We calculated the elastic constant C13 and volume per atom for 9 crystals of space group P3m1 that contain sulfur and collected the results in the table below. The method was SevenNet-0, and the program was SevenNet 0.13.0. Whether all of these crystals can be made was not something these calculations revealed. Some of them are found only on paper.

| crystal | C13 (GPa) | volume per atom (Å³) |
|---|---|---|
| Mg3Se2S | 30.41 | 25.670 |
| Cd2SeS | 34.24 | 28.081 |
| Mg3TeSeS | 26.50 | 27.904 |
| Zn2SeS | 39.75 | 21.918 |
| Zn6TeSeS4 | 41.45 | 22.235 |
| Hg2SeS | 32.82 | 28.947 |
| Cd3HgSe2S2 | 33.25 | 28.337 |
| Zn7HgTe2S6 | 39.30 | 23.266 |
| Mg3HgS4 | 35.55 | 24.080 |

When we sorted the crystals by volume per atom, the elastic constant C13 mostly went the other way: where the volume per atom was larger, the elastic constant C13 was usually lower. The trend did not hold for every pair. Cd2SeS had the larger volume per atom (28.081 Å³ against 25.670 Å³), yet its elastic constant C13 (34.24 GPa) was higher than that of Mg3Se2S (30.41 GPa). Averaged over the 3 crystals that contain zinc, the elastic constant C13 was 40.17 GPa. Averaged over the others, it was 32.13 GPa.